This table holds the Fermi velocity, elastic constant C11, elastic constant C12 and shear modulus for 6 crystals of space group I4/mmm. None of it is measured: the numbers were computed with r2SCAN, using VASP.

```
crystal	mean Fermi velocity (×10⁵ m/s)	C11 (GPa)	C12 (GPa)	shear modulus (GPa)
Cr2Ga	3.061	368.9	141	109.24
Au2Sn	11.211	100.0	79	19.27
HfH2	5.273	252.0	116	25.61
V2Al	2.988	253.8	143	97.58
HfAl3	6.936	206.7	94	93.64
InAu2	12.008	101.4	80	12.94
```

If you sort by elastic constant C12, you will see the Fermi velocity fall as the elastic constant C12 rises for most of the crystals, though not for every one. An exception to watch for is InAu2. Its elastic constant C12 of 80 GPa is above the 79 GPa of Au2Sn, and still its Fermi velocity (12.008 ×10⁵ m/s) is higher than that of Au2Sn (11.211 ×10⁵ m/s).